For 11 point defects in crystals that contain oxygen the maximum shift of a host atom and outward shift of the neighbours were computed with SevenNet-l3i5, using SevenNet 0.13.0, and the results are listed below.

```
crystal    crystal structure                                             defect  max. shift of a host atom (Å)  mean outward shift of neighbours (Å)
Ta2O5                   Cmmm                       Ta vacancy, cell of 27 atoms                          1.209                                -0.113
HfTiPb2O6               P4mm         O vacancy (next to 2 Hf), cell of 29 atoms                          0.562                                 0.215
Mg5ZnO6                 Amm2          O vacancy (site 5 of 6), cell of 47 atoms                          0.353                                -0.026
ZrO2                I4_1/amd                       Zr vacancy, cell of 29 atoms                          0.332                                 0.207
CaSc2CO2              I4/mmm                       Ca vacancy, cell of 29 atoms                          0.270                                 0.269
BaSrTi2O6               P4mm          O vacancy (site 4 of 4), cell of 29 atoms                          0.247                                 0.247
SiGeSn2O8               C2/m                Si-on-Sn antisite, cell of 36 atoms                          0.241                                -0.199
K2TaNbO6                  Cm          O vacancy (site 2 of 4), cell of 29 atoms                          0.189                                 0.073
MgCdSn2O6                 R3                       Mg vacancy, cell of 39 atoms                          0.157                                 0.118
CoAgO2                  R-3m                       Ag vacancy, cell of 27 atoms                          0.046                                 0.001
MgZn2O3                   Cm  Zn-on-Mg antisite (site 2 of 2), cell of 36 atoms                          0.029                                 0.017
```

For these crystals, knowing the maximum shift of a host atom does not help much in guessing the outward shift of the neighbours. The largest maximum shift of a host atom in the table belongs to the Ta vacancy in Ta2O5 (1.209 Å), and the smallest to the Zn-on-Mg antisite in MgZn2O3 (0.029 Å).